### Calculated minimum direct gap, effective hole mass and effective electron mass of crystals that contain calcium

The table below lists the minimum direct gap, effective hole mass and effective electron mass of 6 crystals that contain calcium, calculated with PBE+D3 in GPAW 26.7.0. Before these calculations, the structures were relaxed with a different method, PBEsol. Unlike the other columns, the mean atomic mass is taken from the formula rather than from any calculation.

| crystal | minimum direct gap (eV) | hole mass (mₑ) | electron mass (mₑ) | mean atomic mass (u) |
|---|---|---|---|---|
| Ca3PCl3 (Pm-3m) | 1.8 | 0.436 | 0.444 | 37 |
| Ca3AsCl3 (Pm-3m) | 1.8 | 0.398 | 0.435 | 43 |
| CaZn2P2 (P-3m1) | 1.1 | 0.226 | 0.332 | 47 |
| Ca4Sb2O (I4/mmm) | 1.2 | 0.267 | 0.216 | 60 |
| CaCd2P2 (P-3m1) | 1.0 | 0.188 | 0.119 | 65 |
| CaMg2Bi2 (P-3m1) | 0.5 | 0.099 | 0.041 | 101 |

Of the crystals listed, Ca3PCl3 has the largest effective electron mass, at 0.444 mₑ, while CaMg2Bi2 has the smallest, at 0.041 mₑ. Sorting the crystals by effective electron mass gives exactly the reverse of the order by mean atomic mass, with no exceptions.